**Table of density of states near the Fermi level and defect formation energy for point defects in crystals that contain tellurium**

Calculations with PBE in VASP give the density of states near the Fermi level and defect formation energy for each of the 10 point defects in crystals that contain tellurium in the table.

```
crystal,crystal structure,defect,DOS within 0.4 eV of the Fermi level (states/eV per atom),defect formation energy (eV)
CsTeSeO6,Imma,"Cs vacancy, cell of 35 atoms",0.102,4.5
PtTeSe,P3m1,"Se-on-Pt antisite, cell of 27 atoms",0.325,1.5
Pt3Te5Se,R3,"Te vacancy (site 2 of 3), cell of 35 atoms",0.406,1.4
CdSnTeSe,R3m,"Sn-on-Se antisite, cell of 28 atoms",0.235,1.3
ZrSnTe4,–,"Sn vacancy, sheet, cell of 35 atoms",0.352,1.3
BiSb3Te6,Cm,"Sb vacancy (site 2 of 3), cell of 29 atoms",0.241,1.3
In2TeSe,P4/mmm,"Te vacancy, cell of 31 atoms",0.362,0.8
AlAgTe2,R-3m,"Ag-on-Al antisite, cell of 52 atoms",0.376,0.8
PdTeSe,P3m1,"H interstitial, cell of 28 atoms",0.427,0.7
Cr2TeSe,P-3m1,"Se-on-Te antisite, cell of 32 atoms",0.543,-0.5
```

Crystals with a higher defect formation energy tend to have a lower density of states near the Fermi level, though not without exception. The trend does not hold for the Se-on-Pt antisite in PtTeSe and the Sn-on-Se antisite in CdSnTeSe. Although the Se-on-Pt antisite in PtTeSe has the higher defect formation energy, 1.5 eV compared with 1.3 eV, its density of states near the Fermi level of 0.325 states/eV per atom is higher than that of the Sn-on-Se antisite in CdSnTeSe, 0.235 states/eV per atom. Likewise, the tendency does not hold for the Te vacancy in Pt3Te5Se and the Sn vacancy in ZrSnTe4. The Te vacancy in Pt3Te5Se has the higher defect formation energy of the two (1.4 eV, while the Sn vacancy in ZrSnTe4 has 1.3 eV), and yet its density of states near the Fermi level (0.406 states/eV per atom) is higher than that of the Sn vacancy in ZrSnTe4 (0.352 states/eV per atom). With 4.5 eV, the defect formation energy of the Cs vacancy in CsTeSeO6 is the highest in the table. The defect formation energy of the Se-on-Te antisite in Cr2TeSe, −0.5 eV, is the lowest.

Defect energies here are for neutral defects, with atoms exchanged with the pure elements.